# Calculated distance to the site's neighbours, change in volume per atom, maximum gap near the Fermi level and substitution energy of zirconium-doped crystals

Using PBEsol as implemented in the unnamed code, the distance to the site's neighbours, change in volume per atom, maximum gap near the Fermi level and substitution energy were computed for 11 zirconium-doped crystals. The table summarizes these values.

```
crystal       crystal structure                      defect  mean distance to neighbours (Å)  change in volume (%)  max. gap near the Fermi level (eV)  substitution energy (eV)
AlGaO3                      R32  Zr-doped, cell of 40 atoms                           2.0910                   4.3                               3.697                       2.0
Al3InO6                      R3  Zr-doped, cell of 40 atoms                           2.0780                   3.9                               3.157                       1.6
TiSnO4                     Cmmm  Zr-doped, cell of 24 atoms                           2.0780                   2.7                               1.849                      -1.0
TiZnO3                      R3c  Zr-doped, cell of 40 atoms                           2.0185                   1.8                               2.936                      -0.7
In2O3                      R-3c  Zr-doped, cell of 30 atoms                           2.1249                   1.2                               1.171                      -4.3
ScTaO4                     Pnc2  Zr-doped, cell of 24 atoms                           2.0980                   0.6                               3.345                       1.4
ScPtSb             half-Heusler  Zr-doped, cell of 48 atoms                           2.7101                   0.2                               0.698                       1.2
SrHfO3                   I4/mcm  Zr-doped, cell of 40 atoms                           2.0813                   0.2                               4.027                       0.2
Cu2ZnSnS4                 I-42m  Zr-doped, cell of 32 atoms                           2.4254                  -0.1                               0.260                      -2.5
Y3Al2GaIn2N8                 Cm  Zr-doped, cell of 32 atoms                           2.2426                  -1.8                               1.037                      -0.3
ThSnI6                    P-31c  Zr-doped, cell of 32 atoms                           2.8481                  -2.3                               1.106                       1.4
```

Among the crystals in the table, Zr-doped AlGaO3 has the largest change in volume per atom, at 4.3 %, and Zr-doped ThSnI6 the smallest, at -2.3 %. In general, the change in volume per atom is smaller where the distance to the site's neighbours is larger, with some exceptions. A case that does not fit is that of Zr-doped AlGaO3 and Zr-doped TiZnO3. The distance to the site's neighbours is 2.0910 Å for Zr-doped AlGaO3 and 2.0185 Å for Zr-doped TiZnO3, and the change in volume per atom is 4.3 % and 1.8 %, so the crystal with the larger distance to the site's neighbours here has the larger change in volume per atom. Another case that runs against the tendency involves Zr-doped In2O3 and Zr-doped SrHfO3. The distance to the site's neighbours is larger for Zr-doped In2O3, at 2.1249 Å, than for Zr-doped SrHfO3, at 2.0813 Å, whereas the change in volume per atom is larger for Zr-doped In2O3 (1.2 %) than for Zr-doped SrHfO3 (0.2 %). The crystals Zr-doped AlGaO3 and Zr-doped ScTaO4 have nearly the same distance to the site's neighbours (2.0910 Å and 2.0980 Å), but clearly different values of change in volume per atom (4.3 % and 0.6 %). Grouping the table shows a difference in change in volume per atom: a mean of 2.1 % for the 7 crystals that contain oxygen, and -1.0 % for the rest. The defect energies are for neutral defects, with atoms exchanged with the pure elements.